### Volume per atom, band gap and density across crystals that contain lithium

For 17 crystals that contain lithium, the volume per atom, band gap and density given here were computed with LDA, using the unnamed code. The column of mean atomic masses is derived from the formulas and is independent of the calculations.

```
crystal                volume per atom (Å³)  band gap (eV)  mean atomic mass (u)  density (g/cm³)
Li8SiO6 (P6_3cm)                      8.453          4.908                 11.97             2.35
LiGePO5 (Pnma)                        9.593          3.576                 23.82             4.12
LiNbO3 (R3c)                         10.146          3.501                 29.57             4.84
LiGaO2 (P6_3/mmc)                    10.436          2.909                 27.17             4.32
Li2SN2O5 (C2)                        10.660          1.196                 15.39             2.40
Na2Li2TaNb3O12 (R3)                  10.940          3.177                 35.58             5.40
Li2TaSbO6 (C2/m)                     11.397          3.371                 41.26             6.01
KLiTaNbO6 (R3)                       11.819          2.837                 41.59             5.84
Li2S3N2O3 (C2)                       12.567          0.276                 18.61             2.46
CsLiTaNbO6 (R3m)                     12.943          2.520                 50.97             6.54
LiZn (P4/mmm)                        13.084          0.000                 36.16             4.59
LiAg7 (Fm-3m)                        15.736          0.000                 95.25            10.05
LiLaSO (P4/nmm)                      16.500          3.020                 48.48             4.88
LiGa2As2 (Cmmm)                      17.612          0.000                 59.25             5.59
Li4Fe4Te3SeS4 (P3m1)                 18.135          0.000                 52.57             4.81
Li3Sb (P6_3/mmc)                     18.305          0.342                 35.65             3.23
LiAuSb (half-Heusler)                20.472          0.000                108.56             8.81
```

As a rule, though with exceptions, a crystal whose volume per atom is larger has a smaller band gap. Among the crystals that break the pattern are LiLaSO and Li2SN2O5, where a larger volume per atom for LiLaSO (16.500 Å³ against 10.660 Å³) goes with a larger band gap (3.020 eV against 1.196 eV).

A similar exception holds for Li3Sb compared with LiZn: with 18.305 Å³ against 13.084 Å³, Li3Sb has the larger volume per atom, but its band gap is larger, at 0.342 eV as opposed to 0.000 eV for LiZn. The volume per atom ranges from 8.453 Å³ for Li8SiO6 to 20.472 Å³ for LiAuSb. Calculated band gaps from LDA usually come out smaller than the measured values.